Calculated band gap and density for crystals of space group P4/nmm

The table below lists band gap and density for 6 crystals of space group P4/nmm, calculated with SCAN in VASP. The mean atomic mass is fixed by the formula and is not an output of the calculations.

| crystal | band gap (eV) | mean atomic mass (u) | density (g/cm³) |
|---|---|---|---|
| TiMo2N | 0.0 | 63 | 8.27 |
| GaAu | 0.0 | 133 | 12.99 |
| KMnSb | 1.1 | 72 | 4.10 |
| CaClF | 6.3 | 32 | 3.07 |
| BaClF | 5.9 | 64 | 4.59 |
| SrClF | 6.5 | 47 | 4.00 |

On the whole, the band gap falls as the density rises: where the density is higher, the band gap is mostly smaller. BaClF and KMnSb go against this tendency. BaClF has the higher density (4.59 g/cm³ against 4.10 g/cm³), yet its band gap is larger (5.9 eV against 1.1 eV). Down the group the band gap neither rises nor falls all the way: CaClF 6.3 eV, SrClF 6.5 eV, BaClF 5.9 eV. Among the 3 crystals that contain chlorine, the mean band gap is 6.2 eV, compared with 0.4 eV for the remaining ones.